Comparing density and bulk modulus among crystals of three elements

Using UPET with PET-MAD-S 1.6, the density and bulk modulus were calculated for 9 crystals of three elements, and the results are gathered in the table.

<table>
<tr><th>crystal</th><th>density (g/cm³)</th><th>bulk modulus (GPa)</th></tr>
<tr><td>Sc4N3F3 (C2)</td><td>3.6</td><td>131.3</td></tr>
<tr><td>ScInN2 (R3m)</td><td>5.2</td><td>135.2</td></tr>
<tr><td>Cu3I2Br (Cc)</td><td>5.7</td><td>47.6</td></tr>
<tr><td>Cs2LiBi (Cmcm)</td><td>4.3</td><td>10.1</td></tr>
<tr><td>NbSiC2 (Pm)</td><td>4.9</td><td>199.5</td></tr>
<tr><td>LaAl8Cu4 (I4/mmm)</td><td>5.0</td><td>86.1</td></tr>
<tr><td>MgZnO2 (P3m1)</td><td>4.3</td><td>131.8</td></tr>
<tr><td>TiTaGe2 (P4mm)</td><td>9.4</td><td>128.0</td></tr>
<tr><td>HfNb3Si4 (Pm)</td><td>7.6</td><td>180.9</td></tr>
</table>

The bulk modulus spans from 10.1 GPa for Cs2LiBi up to 199.5 GPa for NbSiC2. Within this table, the bulk modulus and the density show no clear relation to each other.